For 9 crystals with the zinc-blende structure, the band gap, density and volume per atom were calculated with revTPSS using VASP, and the results are collected in the table below. The column for mean atomic mass follows from each formula alone and is independent of the calculations.

| crystal | mean atomic mass (u) | band gap (eV) | density (g/cm³) | volume per atom (Å³) |
|---|---|---|---|---|
| SiC | 20.0 | 1.19 | 3.22 | 10.34 |
| ScN | 29.5 | 2.40 | 3.33 | 14.71 |
| TiC | 29.9 | 0.41 | 3.78 | 13.14 |
| InAs | 94.9 | 0.00 | 5.50 | 28.65 |
| ZnO | 40.7 | 0.57 | 5.66 | 11.95 |
| GaN | 41.9 | 1.53 | 6.04 | 11.51 |
| InN | 64.4 | 0.00 | 6.73 | 15.90 |
| PtGe | 133.9 | 0.00 | 10.35 | 21.48 |
| HfN | 96.2 | 0.00 | 10.97 | 14.56 |

The band gap and the volume per atom broadly move in opposite directions: entries whose band gap is larger mostly have a volume per atom that is smaller. An exception is ScN compared with ZnO: although the band gap of ScN is larger (2.40 eV against 0.57 eV), its volume per atom is larger (14.71 Å³ against 11.95 Å³). The largest volume per atom in the table belongs to InAs (28.65 Å³). The smallest volume per atom belongs to SiC (10.34 Å³).